# The band gaps of crystals that contain zinc

This table gives the band gaps of 9 crystals that contain zinc. The figures were calculated, using HSE06@PBE within GPAW 26.7.0. The geometries used here come from an earlier relaxation with PBE. We include the mean atomic mass for comparison, but it is derived from the formula rather than from the calculations.

| crystal | structure | mean atomic mass (u) | band gap (eV) |
|---|---|---|---|
| ZnCdSe2 | Pmc2_1 | 84 | 1.623 |
| ZnCdTe2 | R3m | 108 | 1.335 |
| Mg3Zn4CdTe8 | Pm | 92 | 2.013 |
| MgZnO2 | Cmmm | 30 | 3.660 |
| ZnHg2Te3 | C2 | 142 | 1.211 |
| ZnGeCl6 | R-3 | 44 | 2.434 |
| MgZn3Cd2O6 | Cm | 45 | 2.094 |
| ZnSiN2 | P3m1 | 30 | 2.071 |
| Zn2CdS3 | R3 | 57 | 2.606 |

The largest band gap in the table belongs to MgZnO2, at 3.660 eV, and the smallest to ZnHg2Te3, at 1.211 eV. There is a tendency, rather than a strict rule, for a higher mean atomic mass to accompany a smaller band gap. The trend does not hold for Zn2CdS3 and ZnSiN2. Although the mean atomic mass of Zn2CdS3 is higher (57 u against 30 u), its band gap of 2.606 eV is larger than the 2.071 eV of ZnSiN2. The 3 crystals that contain tellurium have a mean band gap of 1.520 eV, the others a mean of 2.415 eV.